### Films that contain phosphorus: ionisation energy, band gap and electron affinity

For 6 films that contain phosphorus, the ionisation energy, band gap and electron affinity were calculated with RPBE+D3 in VASP, and the results are collected below. The crystal structures had been relaxed beforehand with a different method, PBE.

| crystal | crystal structure | film | ionisation energy (eV) | band gap (eV) | electron affinity (eV) |
|---|---|---|---|---|---|
| Al3AsP2(11-20) | P3m1 | 5.9 Å | 5.4 | 0.413 | 5.000 |
| AlInAsP(11-20) | R3m | 6.2 Å | 5.2 | 0.571 | 4.622 |
| Al3In3Sb2AsP3(10-10) | P31m | 18.9 Å | 4.4 | 0.461 | 3.889 |
| AlIn2As2P(010) | Cm | 8.4 Å | 5.1 | 1.331 | 3.795 |
| Li3PSe4(100) | I-42m | 6.0 Å | 5.1 | 1.966 | 3.179 |
| K4BeAsP(11-20) | R3m | 11.3 Å | 2.6 | 0.557 | 2.031 |

Of the crystals in the table, Al3AsP2(11-20) has the highest ionisation energy, at 5.4 eV, while K4BeAsP(11-20) has the lowest, at 2.6 eV. Crystals with a higher ionisation energy tend to have a larger electron affinity as well. Not every pair fits, however. Compared with Al3In3Sb2AsP3(10-10), Li3PSe4(100) has the higher ionisation energy, 5.1 eV against 4.4 eV, and still its electron affinity of 3.179 eV is smaller than the 3.889 eV of Al3In3Sb2AsP3(10-10). For AlInAsP(11-20) and Li3PSe4(100), the ionisation energies nearly agree at 5.2 eV and 5.1 eV, while the electron affinities, 4.622 eV and 3.179 eV, are clearly apart.